Here we look at 8 sheets that contain cadmium. For each one, the table gives the band gap, mean nearest-neighbour distance, energy above the bulk and layer spacing, calculated with r2SCAN+D3(BJ) using GPAW.

| crystal | form | band gap (eV) | mean nearest-neighbour distance (Å) | energy above the bulk (J/m²) | layer spacing (Å) |
|---|---|---|---|---|---|
| CdMoTeO6 | 2 layers | 3.393 | 1.8513 | 0.553 | 9.023 |
| CdPbTe2 | 2 layers | 1.040 | 2.8731 | 0.268 | 8.587 |
| CdSnTeSe | 2 layers | 0.000 | 2.7541 | 0.322 | 8.200 |
| CdSnS2 | 3 layers | 0.350 | 2.5372 | 0.353 | 7.709 |
| CdI2 | 2 layers | 2.811 | 3.0010 | 0.196 | 6.968 |
| CdBr2 | 2 layers | 3.736 | 2.7842 | 0.199 | 6.333 |
| CdGeBr6 | 3 layers | 1.732 | 2.5311 | 0.200 | 6.145 |
| CdCl2 | 5 layers | 4.274 | 2.6372 | 0.199 | 5.865 |

Of all the crystals in the table, CdMoTeO6 has the largest layer spacing, 9.023 Å, and CdCl2 has the smallest, 5.865 Å. Crystals with a higher energy above the bulk mostly have a larger layer spacing as well. The trend is not followed by CdSnS2 and CdPbTe2. The energy above the bulk of CdSnS2 is higher (0.353 J/m², against 0.268 J/m² for CdPbTe2), while the layer spacing of CdSnS2, at 7.709 Å, is smaller than the 8.587 Å of CdPbTe2.